### Calculated maximum zone-centre phonon frequency without LO shift, volume per atom, formation energy and density for crystals that contain lutetium

For 18 crystals that contain lutetium I computed the maximum zone-centre phonon frequency without LO shift, volume per atom, formation energy and density using PBEsol as implemented in VASP. The values are collected below.

```
crystal	structure	max. phonon at Γ, no LO shift (cm⁻¹)	volume per atom (Å³)	formation energy (eV/atom)	density (g/cm³)
LuNi2B2C	I4/mmm	1310	10.3	-0.54	8.784
LuGaO3	R-3c	705	10.7	-2.70	9.045
LuYMgO4	I4mm	888	11.5	-3.21	7.272
LuScO3	I4/mcm	948	12.8	-3.07	6.949
LuAsO3	R-3c	559	13.6	-2.07	7.282
LuNi2Si2	I4/mmm	437	14.1	-0.89	8.202
Lu4PN3	Pm-3m	443	14.9	-1.63	10.735
LuGa2Ni2	I4/mmm	270	15.3	-0.54	9.355
LuAlNiRe	F-43m	277	15.4	-0.05	12.038
LuNiP	half-Heusler	251	16.2	-0.99	9.047
LuCuIN	P3m1	578	19.3	-0.92	8.145
LuMgCuAs2	P3m1	319	19.5	-0.76	7.024
LuTaS4	P-4m2	372	19.8	-1.15	6.759
Lu3TlC	Pm-3m	386	21.0	-0.55	11.722
LuCdCuAs2	P3m1	229	21.1	-0.55	7.873
LiLu4AlSe8	F-43m	329	25.2	-1.58	6.433
LuBi	rock salt	119	28.7	-0.76	11.102
BaNa3LuSe4	P-43m	223	32.6	-1.17	3.950
```

There is a tendency for the maximum zone-centre phonon frequency without LO shift to be lower in crystals whose volume per atom is larger, but it does not hold for every pair. Compare Lu3TlC with LuGa2Ni2: the first has the larger volume per atom (21.0 Å³ against 15.3 Å³) and still the higher maximum zone-centre phonon frequency without LO shift (386 cm⁻¹ against 270 cm⁻¹). A further exception appears when I compare LiLu4AlSe8 with LuNiP. LiLu4AlSe8 has the larger volume per atom of the two, 25.2 Å³ against 16.2 Å³, yet the maximum zone-centre phonon frequency without LO shift of LiLu4AlSe8 is higher, with 329 cm⁻¹ against 251 cm⁻¹ for LuNiP. Mean maximum zone-centre phonon frequency without LO shift: 775 cm⁻¹ over the 4 crystals that contain oxygen, 396 cm⁻¹ over the rest.